Calculated lattice parameter a and density for crystals of space group I4/mmm that contain silicon

For 11 crystals of space group I4/mmm that contain silicon, the lattice parameter a and density were calculated at the LDA level in SIESTA. The results are tabulated below.

```
crystal	a (Å)	density (g/cm³)
CoSi2	3.1441	5.551
MoSi2	3.1770	6.428
WSi2	3.1895	10.059
Ru2MoSi6	3.1953	6.657
Ca2SiO4	3.5327	3.983
Pt2Si	3.9059	15.331
SrCu2Si2	4.1014	5.477
CaPd2Si2	4.1220	6.168
SrPd2Si2	4.2472	6.675
SrAg2Si2	4.3107	6.241
SrAu2Si2	4.3607	9.370
```

The density did not follow the lattice parameter a in any evident way. Of the entries, 4 contain strontium. Their mean lattice parameter a was 4.2550 Å, against 3.4666 Å for the others.